Table of surface energy and electron affinity for films with (11-20) faces

Calculated with PBEsol in the unnamed plane-wave code, the surface energy and electron affinity of 11 films with (11-20) faces are set out below.

\begin{tabular}{lrrrr}
\hline
crystal & crystal structure & film & surface energy (J/m²) & electron affinity (eV) \\
\hline
CoAgO2(11-20) & R-3m & 5.7 Å & 1.514 & 4.409 \\
La2MgMnO6(11-20) & R-3 & 5.5 Å & 1.179 & 4.367 \\
LiNbO3(11-20) & R3c & 7.7 Å & 1.213 & 4.283 \\
AlInSbAs(11-20) & P3m1 & 10.8 Å & 0.516 & 4.088 \\
MgGeN2(11-20) & P3m1 & 6.4 Å & 1.207 & 3.966 \\
ScInSe2(11-20) & R3m & 5.7 Å & 0.602 & 3.961 \\
Al2GaP3(11-20) & P3m1 & 3.9 Å & 0.777 & 3.857 \\
MgZnO2(11-20) & P3m1 & 6.5 Å & 1.226 & 3.546 \\
Zn2SeS(11-20) & P3m1 & 5.8 Å & 0.431 & 3.521 \\
K4ZnP2(11-20) & R-3m & 11.2 Å & 0.315 & 2.103 \\
Li5NCl2(11-20) & R-3m & 3.6 Å & 0.389 & 1.917 \\
\hline
\end{tabular}

The surface energies and electron affinities broadly rise together: crystals with a higher surface energy mostly show a larger electron affinity. The tendency does not hold for MgZnO2(11-20) and AlInSbAs(11-20). Here the crystal with the higher surface energy, MgZnO2(11-20) (1.226 J/m² against 0.516 J/m²), has the smaller electron affinity (3.546 eV against 4.088 eV). The surface energy ranges from 0.315 J/m² for K4ZnP2(11-20) to 1.514 J/m² for CoAgO2(11-20). Taking the 4 crystals that contain oxygen separately gives a mean surface energy of 1.283 J/m², while the remaining crystals average 0.605 J/m².